### Net spin moment per atom, formation energy and Fermi velocity of crystals that contain arsenic: calculated values

For 7 crystals that contain arsenic, the net spin moment per atom, formation energy and Fermi velocity were computed with PBE in Quantum ESPRESSO 7.5, and the results appear in the table. The mean atomic mass in the table was not a result of the calculations. It followed directly from the chemical formula.

| crystal | net moment per atom (μB) | formation energy (eV/atom) | mean Fermi velocity (×10⁵ m/s) | mean atomic mass (u) |
|---|---|---|---|---|
| TiAlAs2 (P-4m2) | 0.23 | -0.30 | 2.023 | 56.2 |
| Mn2SbAs (P-6m2) | 1.50 | -0.10 | 3.881 | 76.6 |
| MgMnAs2 (R3m) | 0.75 | -0.04 | 4.493 | 57.3 |
| Cr2AsP (P-6m2) | 1.11 | -0.28 | 3.360 | 52.5 |
| CrFeAs2 (P-3m1) | 0.63 | -0.13 | 3.467 | 64.4 |
| MnNiAs (half-Heusler) | 1.33 | -0.23 | 6.420 | 62.9 |
| MnAs (NiAs type) | 1.48 | -0.24 | 3.567 | 64.9 |

No crystal in the table exceeded the Fermi velocity of MnNiAs, which came to 6.420 ×10⁵ m/s, and none fell below the 2.023 ×10⁵ m/s of TiAlAs2. Crystals with a higher formation energy mostly had a higher Fermi velocity as well. A counterexample came from Mn2SbAs and MnNiAs: with -0.10 eV/atom the formation energy of Mn2SbAs was higher than the -0.23 eV/atom of MnNiAs, but its Fermi velocity of 3.881 ×10⁵ m/s was lower than 6.420 ×10⁵ m/s. For the 4 crystals that contain manganese, the average Fermi velocity was 4.590 ×10⁵ m/s. The remaining crystals averaged 2.950 ×10⁵ m/s.